Table of effective hole mass and minimum direct gap for crystals that contain scandium

The table below gives the effective hole mass and minimum direct gap of 6 crystals that contain scandium, calculated with r2SCAN in VASP 6.6.1. All structures had first been relaxed with PBEsol, and the calculations were made on those. The column for mean atomic mass requires no calculation, since it follows from the formula.

| crystal | mean atomic mass (u) | hole mass (mₑ) | minimum direct gap (eV) |
|---|---|---|---|
| Sc5GaN6 (P-6m2) | 32 | 0.3 | 1.947 |
| Cs2ScInH6 (Fm-3m) | 43 | 0.6 | 1.414 |
| YSc2InN4 (R3m) | 44 | 0.4 | 1.954 |
| Sc2InBN4 (P2/m) | 34 | 0.7 | 1.609 |
| ScInN2 (P2/m) | 47 | 0.5 | 1.835 |
| ScAlGa2Se6 (R3) | 69 | 1.1 | 1.333 |

The effective hole mass and the minimum direct gap tend to move in opposite directions: crystals with a larger effective hole mass mostly show a smaller minimum direct gap. For YSc2InN4 and Sc5GaN6 the tendency is reversed. The effective hole mass is 0.4 mₑ for YSc2InN4 and 0.3 mₑ for Sc5GaN6, while the minimum direct gap is 1.954 eV and 1.947 eV, so that the minimum direct gap of YSc2InN4 is larger despite its larger effective hole mass. The minimum direct gap ranges from 1.333 eV for ScAlGa2Se6 to 1.954 eV for YSc2InN4. Whether each of these crystals can be made is not something these calculations reveal, and a number of them exist only on paper.